Electron affinity, ionisation energy and minimum direct gap of films with (11-20) faces

The table below lists electron affinity, ionisation energy and minimum direct gap for 12 films with (11-20) faces, calculated with HSE06@PBE in GPAW 26.7.0. Geometries come from an earlier relaxation with PBE.

| crystal | crystal structure | film | electron affinity (eV) | ionisation energy (eV) | minimum direct gap (eV) |
|---|---|---|---|---|---|
| AlGa2AsP2(11-20) | P3m1 | 4.0 Å | 3.39 | 6.045 | 2.732 |
| BaAg2S2(11-20) | P-3m1 | 4.4 Å | 2.44 | 4.707 | 2.267 |
| In3AsP2(11-20) | P3m1 | 4.3 Å | 3.33 | 5.670 | 2.341 |
| Cd2SeS(11-20) | P3m1 | 8.6 Å | 4.14 | 6.593 | 2.455 |
| GaInAsP(11-20) | R3m | 4.1 Å | 3.34 | 5.736 | 2.547 |
| MgZnO2(11-20) | R3m | 4.9 Å | 3.24 | 6.920 | 3.822 |
| BP(11-20) | wurtzite | 11.2 Å | 4.17 | 5.773 | 2.252 |
| Si5Ge(11-20) | P3m1 | 3.9 Å, H-capped | 2.68 | 5.520 | 2.840 |
| Al2CS(11-20) | R3m | 13.8 Å | 3.58 | 5.277 | 1.708 |
| AlGaB2N4(11-20) | P3m1 | 4.3 Å | 3.11 | 5.872 | 2.767 |
| Li3P(11-20) | P6_3/mmc | 4.2 Å | 2.13 | 3.555 | 1.428 |
| CdTe(11-20) | wurtzite | 4.7 Å | 3.17 | 6.040 | 2.875 |

MgZnO2(11-20) has the largest minimum direct gap, 3.822 eV, and Li3P(11-20) the smallest, 1.428 eV. Minimum direct gap and ionisation energy tend to rise together: where minimum direct gap is larger, ionisation energy is usually higher. Si5Ge(11-20) and Cd2SeS(11-20) do not fit this pattern. Minimum direct gap is larger for Si5Ge(11-20) (2.840 eV against 2.455 eV), while its ionisation energy is lower (5.520 eV against 6.593 eV).